Data set of crystals of space group Pm that contain nitrogen with formation energy, density and mean nearest-neighbour distance

Listed below are the formation energy, density and mean nearest-neighbour distance of 11 crystals of space group Pm that contain nitrogen, as calculated with SevenNet-0 in SevenNet 0.13.0. Of the listed quantities, only the mean atomic mass is not a calculated result, since the formula fixes it.

```
crystal       mean atomic mass (u)  formation energy (eV/atom)  density (g/cm³)  mean nearest-neighbour distance (Å)
Si5GeN8                         23                     -0.9732            3.526                                1.749
Si4GeSnN8                       30                     -0.6710            4.148                                1.772
Al5Ga3N8                        29                     -1.1084            4.296                                1.912
Ge3P2N2                         44                      0.1024            4.404                                2.019
ScGa2BN4                        31                     -0.6874            4.833                                1.778
Y2Sc6AlInN10                    36                     -1.5667            5.059                                2.244
GeSn5N8                         56                      0.2103            5.565                                1.999
ScIn3N4                         56                     -0.3906            5.898                                2.144
GaInN2                          53                     -0.1670            6.380                                2.026
GaIn3N4                         59                     -0.0560            6.531                                2.075
CrW2Mo5N8                       63                     -0.4010           10.352                                2.133
```

As a tendency, density and mean nearest-neighbour distance rise together. Entries with a higher density generally show a larger mean nearest-neighbour distance. Against this tendency, GaInN2 has a higher density than Y2Sc6AlInN10 (6.380 g/cm³ against 5.059 g/cm³) but a smaller mean nearest-neighbour distance (2.026 Å against 2.244 Å). Likewise, GaIn3N4 has a higher density than ScIn3N4 (6.531 g/cm³ and 5.898 g/cm³, respectively), while its mean nearest-neighbour distance is smaller than that of ScIn3N4 (2.075 Å against 2.144 Å).